Crystals of space group P-42m: band gaps

The following table contains the band gaps of 8 crystals of space group P-42m. None of the values are measured. They were obtained from calculations with mBJ in VASP. Structural relaxation was done separately, with PBEsol, before the properties were calculated. While the other quantities were calculated, the mean atomic mass is obtained simply from the formula.

| crystal | band gap (eV) | mean atomic mass (u) |
|---|---|---|
| ScAlGa2N4 | 3.765 | 33 |
| ZnGa6SiN8 | 2.676 | 39 |
| ZrHf2TiO8 | 4.417 | 52 |
| AlGaB2As4 | 1.249 | 52 |
| Zn2CdP2 | 0.190 | 61 |
| ZrHf3S8 | 1.650 | 74 |
| Ga5CuSe8 | 1.063 | 75 |
| ZrHf3Se8 | 1.096 | 105 |

As a rule, though not without exceptions, the crystals whose band gap is larger are those whose mean atomic mass is lower. A case that does not fit is that of ZrHf3Se8 and Zn2CdP2. The band gap is 1.096 eV for ZrHf3Se8 and 0.190 eV for Zn2CdP2, and the mean atomic mass is 105 u and 61 u, so the crystal with the larger band gap here has the higher mean atomic mass.